**Tabulated band gap, minimum optical phonon frequency and formation energy for crystals of space group I4_1/amd**

Each of the 19 crystals of space group I4_1/amd in the table has been treated with PBEsol in Quantum ESPRESSO, and the band gap, minimum optical phonon frequency and formation energy given there are the results of these calculations.

```
crystal  band gap (eV)  min. optical phonon at Γ (cm⁻¹)  formation energy (eV/atom)
GeO2              2.38                            192.0                       -1.67
HfTiC2            0.00                            173.7                       -0.91
HfNbC2            0.00                            173.6                       -0.85
MgZnO2            1.92                            157.0                       -2.08
MoB2              0.00                            154.9                       -0.35
HfSiO4            5.51                            135.5                       -3.31
NaScO2            3.53                            121.5                       -2.84
ZrCO4             4.20                            116.6                       -2.38
ZrTiO4            3.46                            102.3                       -3.25
YTaO4             4.39                             83.5                       -3.21
YAsO4             3.75                             79.6                       -2.41
BiVO4             2.59                             73.7                       -2.02
MgCrO4            2.03                             65.2                       -2.13
ScSbO4            2.14                             45.2                       -2.13
ScNO4             3.41                             44.5                       -1.48
ScAgO2            0.26                            -27.6                       -2.11
CaCrSe4           0.00                            -36.3                       -0.61
CaZnO2            2.47                           -119.9                       -2.19
YAlN2             1.05                           -288.6                       -1.36
```

No crystal in the table exceeds GeO2 in minimum optical phonon frequency (192.0 cm⁻¹), and none falls below YAlN2 (-288.6 cm⁻¹). The formation energy gives little indication of the minimum optical phonon frequency here. Measured band gaps are usually larger than those obtained with PBEsol. In the table of phonon frequencies, a negative entry denotes an imaginary frequency. Such a mode indicates that the structure is not stable in the form considered here.